Using PBE as implemented in VASP, the density and volume per atom were computed for 16 crystals that contain germanium. The table summarizes these values. The column for mean atomic mass comes from the chemical formula alone and not from the calculations.

```
crystal     structure  density (g/cm³)  volume per atom (Å³)  mean atomic mass (u)
GeAs4            Cmm2             3.69                 33.46                  74.5
GeSnSe3        P6/mmm             4.47                 31.81                  85.7
HfGe3       ReO3 type             4.68                 35.16                  99.1
Ga2Ge2Se3        P3m1             4.76                 25.99                  74.5
Ge3S           P6_322             4.90                 21.18                  62.5
GeSn2N2          P31m             5.40                 20.78                  67.6
Ge3SnSe4       P4/mmm             5.62                 24.09                  81.6
SiGe4          P6/mmm             5.63                 18.78                  63.7
Zr2PdSi4Ge       Pmmn             5.68                 17.30                  59.2
GaGe2Se         P-3m1             5.78                 21.13                  73.5
Ge2Sb2O          P3m1             6.11                 22.01                  81.0
Zr2TaGe2       P4/mmm             6.22                 27.16                 101.7
Ge3BiH4         Pm-3m             6.78                 13.20                  53.9
Hf2Ti2Ge3      P4/mmm             7.12                 22.34                  95.8
PtGe        rock salt            12.55                 17.71                 133.9
W2Ge           P6/mmm            14.55                 16.75                 146.8
```

- Among the crystals in the table, HfGe3 has the largest volume per atom, at 35.16 Å³, and Ge3BiH4 the smallest, at 13.20 Å³.
- As a rule, though not without exceptions, the crystals whose volume per atom is larger are those whose density is lower.
- Not every pair follows this rule. With 27.16 Å³ against 20.78 Å³, Zr2TaGe2 has a larger volume per atom than GeSn2N2, but its density is higher: 6.22 g/cm³ compared with 5.40 g/cm³.
- Zr2TaGe2 takes up more volume per atom than GeSn2N2, yet it is denser. The reason is the mean atomic mass, which is 101.7 u for Zr2TaGe2 and 67.6 u for GeSn2N2.